Calculated minimum optical phonon frequency, volume per atom and static permittivity of crystals of three elements

Listed below are the calculated minimum optical phonon frequency, volume per atom and static permittivity of 6 crystals of three elements. The calculations were done with PBEsol in Quantum ESPRESSO.

| crystal | structure | min. optical phonon at Γ (cm⁻¹) | volume per atom (Å³) | static relative permittivity |
|---|---|---|---|---|
| SiGeO4 | P-42_1m | 182.5 | 8.6 | 12.7 |
| Li2HfF6 | P-31m | 156.5 | 10.9 | 8.9 |
| CsMgF3 | cubic perovskite | 148.6 | 14.6 | 7.4 |
| MgGa2O4 | spinel | 132.5 | 10.4 | 10.1 |
| Al3InN4 | Cm | 131.6 | 11.6 | 9.7 |
| CaSO4 | Cmcm | 59.4 | 12.6 | 7.2 |

In most cases, a larger volume per atom goes together with a lower static permittivity. CsMgF3 is an exception to this trend: its volume per atom is larger than that of CaSO4 (14.6 Å³ against 12.6 Å³), yet its static permittivity is higher (7.4 against 7.2). The static permittivity is highest for SiGeO4 (12.7) and lowest for CaSO4 (7.2).